The table lists 9 crystals of space group Pnma with their Young's modulus, Poisson's ratio, volume per atom and minimum optical phonon frequency. All values were calculated with PBEsol in VASP.

```
crystal  Young's modulus (GPa)  Poisson's ratio  volume per atom (Å³)  min. optical phonon at Γ (cm⁻¹)
HfNiSi                   280.4             0.25                14.230                           109.33
LaCu                      40.3             0.38                23.488                            42.75
Ba2Si                     33.8             0.28                36.907                            37.56
PbBr2                     20.0             0.35                29.797                            16.20
HfRuSi                   237.3             0.31                15.483                            89.60
NiSi                     219.8             0.30                11.806                           155.73
TlAgSe                    38.9             0.38                23.399                            21.54
PdSi                     178.5             0.33                14.541                            95.80
MoP                      315.9             0.26                14.174                           162.85
```

A higher minimum optical phonon frequency tends to go with a smaller volume per atom. The rule does not hold for every pair. LaCu and TlAgSe form an exception. The minimum optical phonon frequency of LaCu is 42.75 cm⁻¹, against 21.54 cm⁻¹ for TlAgSe. The volume per atom of LaCu is 23.488 Å³, which is larger than the 23.399 Å³ of TlAgSe. The highest minimum optical phonon frequency in the table belongs to MoP, at 162.85 cm⁻¹. The lowest belongs to PbBr2, at 16.20 cm⁻¹.